Exercise: comparing density and lattice parameter a across crystals of space group F-43m that contain ruthenium

The table below lists the density and lattice parameter a of 11 crystals of space group F-43m that contain ruthenium, all calculated with SevenNet-0 in SevenNet 0.13.0.

| crystal | density (g/cm³) | a (Å) |
|---|---|---|
| AlAgRhRu | 9.346 | 6.2213 |
| AlCoAgRu | 8.455 | 6.1415 |
| AlNiAgRu | 8.601 | 6.1048 |
| TiAl2Ru | 5.715 | 6.1782 |
| HfRu5 | 12.311 | 7.1723 |
| HfRuSnPbO6 | 8.736 | 8.1097 |
| AlCu2Ru | 8.252 | 5.8998 |
| TaMnAlRu | 10.635 | 6.1028 |
| LaTiRuSnO6 | 6.712 | 7.9230 |
| TiNbRuMo | 8.841 | 6.3312 |
| TiAlCoRu | 7.266 | 5.9877 |

If we sort the crystals by lattice parameter a, the density values come out in no recognisable order. Look at AlNiAgRu next to TiAl2Ru: a lattice parameter a of 6.1048 Å against 6.1782 Å is hardly a difference, but a density of 8.601 g/cm³ against 5.715 g/cm³ clearly is.